What follows is a table of formation energy and mean nearest-neighbour distance for 15 crystals of space group I-4m2, computed with PET-OMAD-S in UPET.

```
crystal,formation energy (eV/atom),mean nearest-neighbour distance (Å)
WMoN,-0.3202,2.095
Si9C,0.1403,2.239
Al3Ga2P5,-0.4996,2.362
Ga5SbP4,-0.3145,2.390
Al3Ga2In2P7,-0.4042,2.394
Cd3Se2S,-0.5838,2.583
In5SbAs2P2,-0.1547,2.613
AlIn2Bi2P,0.0288,2.668
SrZnPdGe2,-0.5933,2.684
GeBi2S4,-0.2721,2.709
Hg5Te3Se2,-0.1532,2.734
Ga2GeTe4,-0.0762,2.737
GeSb2Se4,-0.1660,2.780
GeSb2Te2Se2,-0.0547,2.870
BaMgIn3,-0.3878,3.043
```

Si9C has the highest formation energy here (0.1403 eV/atom), and SrZnPdGe2 the lowest (-0.5933 eV/atom). In this table, formation energy and mean nearest-neighbour distance don't appear to be related in any clear way.